# Computed elastic constant C44, Debye temperature and elastic constant C11 for a set of crystals that contain selenium

Calculations with PBEsol, carried out in SIESTA, gave the elastic constant C44, Debye temperature and elastic constant C11 of 8 crystals that contain selenium shown in the table.

```
crystal      structure  C44 (GPa)  elastic Debye temperature (K)  C11 (GPa)
Al3CuAs2Se2      P-4m2       40.3                         325.34     123.87
Ga2GeSe          I-42d       37.6                         281.50      79.63
Ca3Te2Se         P-6m2       27.2                         262.13      73.76
MgHgSe2         P6_3mc       10.7                         166.09      68.97
Na3PSe4          I-43m       10.6                         205.53      41.68
Na3BiSe4         I-43m        9.3                         150.40      32.33
Na3SbSe4         I-43m        8.1                         164.57      34.75
Na3AsSe4         I-43m        8.0                         175.50      37.59
```

The elastic constant C44 was highest for Al3CuAs2Se2 (40.3 GPa) and lowest for Na3AsSe4 (8.0 GPa). A tendency was seen for the elastic constant C44 to be higher in crystals with a higher elastic constant C11. For Na3AsSe4 and Na3BiSe4, the relation was reversed: Na3AsSe4 had the higher elastic constant C11 (37.59 GPa, compared with 32.33 GPa), yet its elastic constant C44 (8.0 GPa) was lower than that of Na3BiSe4 (9.3 GPa).